For 9 crystals that contain iron, the net spin moment per atom and formation energy were calculated with PBE using VASP 6.6.1 and are given below.

```
crystal    structure  net moment per atom (μB)  formation energy (eV/atom)
CaMg4Fe         Pmma                      0.00                       0.112
Zr2Fe12P7        P-6                      0.05                      -0.760
SrFeCu9P4       C2/m                      0.09                      -0.248
FeSb2           Pnnm                      0.32                      -0.031
GaFeSb2O6         R3                      0.50                      -1.342
MnFeS2O8        Amm2                      0.75                      -1.339
Fe3Mo3Sn2      P-6m2                      0.89                       0.158
Fe2Ni9Pt       P-3m1                      0.96                      -0.071
MnFeNi2         Pmmm                      1.87                      -0.011
```

Of the crystals listed, MnFeNi2 has the largest net spin moment per atom (1.87 μB) and CaMg4Fe the smallest (0.00 μB). In this table, the formation energy and the net spin moment per atom show no clear relation.